Point defects in crystals that contain indium: distance to the site's neighbours and maximum gap near the Fermi level

For 8 point defects in crystals that contain indium, I calculated the distance to the site's neighbours and maximum gap near the Fermi level with r2SCAN, using the unnamed code. The values are collected below.

| crystal | crystal structure | defect | mean distance to neighbours (Å) | max. gap near the Fermi level (eV) |
|---|---|---|---|---|
| InCuO2 | R-3m | P-doped, cell of 28 atoms | 2.0240 | 0.78 |
| In2Ag2Se3S | C2 | Cl-doped, cell of 32 atoms | 2.8687 | 0.49 |
| Mg2InAgS4 | I-42m | 25% Bi | 2.8602 | 0.34 |
| InAg2BiS4 | Pmn2_1 | Si-doped, cell of 32 atoms | 2.1353 | 1.09 |
| Mg2InSbN4 | Pmn2_1 | Ge-doped, cell of 32 atoms | 1.8747 | 1.53 |
| Al2In3SbAs4 | Cm | Ge-doped, cell of 30 atoms | 2.5445 | 0.34 |
| TaInO4 | P2/c | 6.25% H | 2.0962 | 3.79 |
| GaInO3 | P6_3/mmc | 12.5% Al | 1.8778 | 2.30 |

Crystals with a larger maximum gap near the Fermi level tend to have a smaller distance to the site's neighbours, although the trend is not strict. This does not hold for TaInO4 with 6.25% H and Ge-doped Mg2InSbN4. Although the maximum gap near the Fermi level of TaInO4 with 6.25% H is larger (3.79 eV compared with 1.53 eV), its distance to the site's neighbours is larger (2.0962 Å compared with 1.8747 Å).